For a first look at crystals of two elements, the table shows the minimum direct gaps of 12 of them, as calculated with r2SCAN in GPAW 26.7.0. The crystal structures themselves come from an earlier relaxation with rev-vdW-DF2, a separate method. The mean atomic mass only depends on which atoms are in the formula, so it is not part of the calculated results.

```
crystal  structure  mean atomic mass (u)  minimum direct gap (eV)
SnC       P6_3/mmc                  65.4                      0.3
PbS      rock salt                 119.6                      0.6
GeC       P6_3/mmc                  42.3                      0.7
GeTe           R3m                 100.1                      0.7
BAs          P-6m2                  42.9                      0.9
PbTe     rock salt                 167.4                      1.0
SiC       P6_3/mmc                  20.0                      1.2
HfS2      P6_3/mmc                  80.9                      1.2
WS2       P6_3/mmc                  82.7                      1.9
WS2            R3m                  82.7                      2.0
SnO         P4/nmm                  67.4                      2.3
CdCl2         R-3m                  61.1                      4.2
```

The minimum direct gap runs from 0.3 eV for SnC up to 4.2 eV for CdCl2. The mean atomic mass does not follow the minimum direct gap in any clear way for these crystals. For SiC 1.2 eV, GeC 0.7 eV, SnC 0.3 eV, where one element moves down its group and the rest stays the same, the minimum direct gap drops from each crystal to the next.